## Maximum atomic spin moment and gap between filled and empty levels across point defects in crystals that contain oxygen

Each row is one of 14 point defects in crystals that contain oxygen. The columns give maximum atomic spin moment and gap between filled and empty levels. Every value was calculated with r2SCAN, using VASP 6.6.1.

| crystal | crystal structure | defect | max. spin moment of an atom (μB) | gap between filled and empty levels (eV) |
|---|---|---|---|---|
| MnAlO3 | P-1 | Sn-doped, cell of 30 atoms | 4.40 | 0.19 |
| LiNbO3 | R3c | Ge-doped, cell of 40 atoms | 0.23 | 0.00 |
| Li2O | antifluorite | As-doped, cell of 48 atoms | 0.34 | 0.00 |
| LiCrSi2O6 | C2/c | Si-on-Cr antisite, cell of 40 atoms | 3.61 | 0.06 |
| LuScSi2O7 | C2 | Lu interstitial, cell of 34 atoms | 0.25 | 0.43 |
| SrCu2O2 | I4_1/amd | 12.5% N | 0.33 | 0.11 |
| Mn2O3 | Ia-3 | H interstitial, cell of 41 atoms | 3.86 | 0.00 |
| LaAlO3 | R-3c | 25% Ru | 0.78 | 0.32 |
| BaAl2O4 | P6_322 | Cd-doped, cell of 42 atoms | 0.17 | 0.00 |
| MgZnO2 | P3m1 | 8.33% N | 0.51 | 0.27 |
| HfSiN2O | P2_1 | Bi-doped, cell of 30 atoms | 0.28 | 0.62 |
| CaCO3 | R-3c | Cl-doped, cell of 40 atoms | 0.40 | 2.34 |
| Y2Si2O7 | P2_1/m | Ba-doped, cell of 44 atoms | 0.38 | 0.55 |
| BaCu3O4 | Cmmm | 16.7% Li | 0.54 | 0.00 |

Knowing the maximum atomic spin moment of a crystal here says little about its gap between filled and empty levels.